## Crystals that contain silicon: formation energy, volume per atom and density of states near the Fermi level

For 7 crystals that contain silicon, the table gives the formation energy, volume per atom and density of states near the Fermi level, as calculated with PBEsol in VASP.

```
crystal            formation energy (eV/atom)  volume per atom (Å³)  DOS within 0.2 eV of the Fermi level (states/eV per atom)
HfNbSiGe (Pmm2)                        -0.444                  16.7                                                       0.48
HfTiSi2 (Pmmm)                         -0.556                  15.5                                                       0.49
Zr2NbSiC4 (P3m1)                       -0.016                  14.1                                                       0.38
CoPdSi4 (P4/mmm)                       -0.460                  14.0                                                       0.21
Nb3Co3SiGe2 (P-6)                      -0.545                  13.6                                                       0.88
Si5SnC4 (Cm)                            0.507                  13.0                                                       0.20
NbVSiC (R3m)                           -0.475                  12.6                                                       0.90
```

NbVSiC has the highest density of states near the Fermi level in the table, 0.90 states/eV per atom, and Si5SnC4 the lowest, 0.20 states/eV per atom. Density of states near the Fermi level and formation energy mostly run opposite: a higher density of states near the Fermi level usually means a lower formation energy. NbVSiC and HfTiSi2 go against this. NbVSiC has the higher density of states near the Fermi level (0.90 states/eV per atom against 0.49 states/eV per atom), yet its formation energy is higher: -0.475 eV/atom against -0.556 eV/atom. For the 4 crystals that contain niobium, the density of states near the Fermi level averages 0.66 states/eV per atom. For the remaining crystals it averages 0.30 states/eV per atom.